### Computed volume per atom, longitudinal speed of sound and shear modulus, crystals of space group P-6

The data set covers 9 crystals of space group P-6. Their volume per atom, longitudinal speed of sound and shear modulus are computed values, from MACE-MPA-0 calculations run in MACE.

| crystal | volume per atom (Å³) | longitudinal speed of sound (km/s) | shear modulus (GPa) |
|---|---|---|---|
| TaNb5C6 | 12.4 | 6.8 | 80 |
| Ta2NbN3 | 11.4 | 6.4 | 99 |
| Ni6AsP2 | 11.6 | 5.4 | 42 |
| Ta2VN3 | 10.5 | 5.3 | 68 |
| Hf3Rh3Si2Ge | 16.1 | 5.2 | 83 |
| Zr6AlGaCo | 19.9 | 5.1 | 45 |
| Hf3Rh3SiGe2 | 16.5 | 5.0 | 78 |
| Ni6As2P | 12.2 | 4.8 | 23 |
| La2Br3Cl3 | 29.5 | 3.3 | 16 |

The values of longitudinal speed of sound span from 3.3 km/s (La2Br3Cl3) up to 6.8 km/s (TaNb5C6). Sorting the table by shear modulus shows that the longitudinal speed of sound is mostly higher where the shear modulus is higher, though not in every case.

The trend does not hold for Hf3Rh3SiGe2 and Ni6AsP2. Although Hf3Rh3SiGe2 has the higher shear modulus of the two (78 GPa versus 42 GPa), its longitudinal speed of sound of 5.0 km/s is lower than that of Ni6AsP2 (5.4 km/s). The 3 crystals that contain tantalum have a mean longitudinal speed of sound of 6.2 km/s. For the remaining entries the mean is 4.8 km/s.